# Crystals of space group C2: mean nearest-neighbour distance, minimum direct gap and density

This table gives calculated mean nearest-neighbour distance, minimum direct gap and density for 11 crystals of space group C2. The calculations used LDA and were run in SIESTA. The mean atomic mass comes straight from the formula, not from the calculations.

| crystal | mean nearest-neighbour distance (Å) | minimum direct gap (eV) | mean atomic mass (u) | density (g/cm³) |
|---|---|---|---|---|
| Te8S | 2.823 | 0.17 | 117.0 | 6.4 |
| NaIn2CuTe2Se2 | 2.547 | 0.35 | 91.2 | 5.2 |
| LiScBi2O7 | 2.009 | 0.70 | 52.9 | 6.7 |
| Ga2Cu2TeS3 | 2.305 | 0.79 | 61.3 | 5.1 |
| Ga2Au2TeS3 | 2.357 | 0.99 | 94.6 | 7.1 |
| Al2Cu2TeS3 | 2.298 | 1.35 | 50.6 | 4.3 |
| Sc2B3N5 | 1.602 | 1.70 | 19.2 | 3.8 |
| CdGe2SnO7 | 1.827 | 1.89 | 44.4 | 5.8 |
| Li2Ga2TeS3 | 2.349 | 2.51 | 47.1 | 3.7 |
| Al2B3N5 | 1.633 | 3.79 | 15.6 | 3.5 |
| SiO2 | 1.616 | 6.59 | 20.0 | 2.0 |

SiO2 has the largest minimum direct gap in the table, at 6.59 eV. Te8S has the smallest minimum direct gap, at 0.17 eV. The minimum direct gap mostly goes down as the mean atomic mass goes up. Ga2Au2TeS3 and LiScBi2O7 are an exception. Ga2Au2TeS3 has a higher mean atomic mass than LiScBi2O7 (94.6 u and 52.9 u), but a larger minimum direct gap (0.99 eV and 0.70 eV). Another exception is Li2Ga2TeS3 compared with Sc2B3N5. Its mean atomic mass is higher, 47.1 u against 19.2 u. Its minimum direct gap, at 2.51 eV, is nonetheless larger than that of Sc2B3N5, at 1.70 eV. Crystals that contain tellurium (6 of them) average 1.03 eV in minimum direct gap, against 2.93 eV for the remainder.

As a rule, LDA underestimates volumes slightly and so overestimates densities slightly.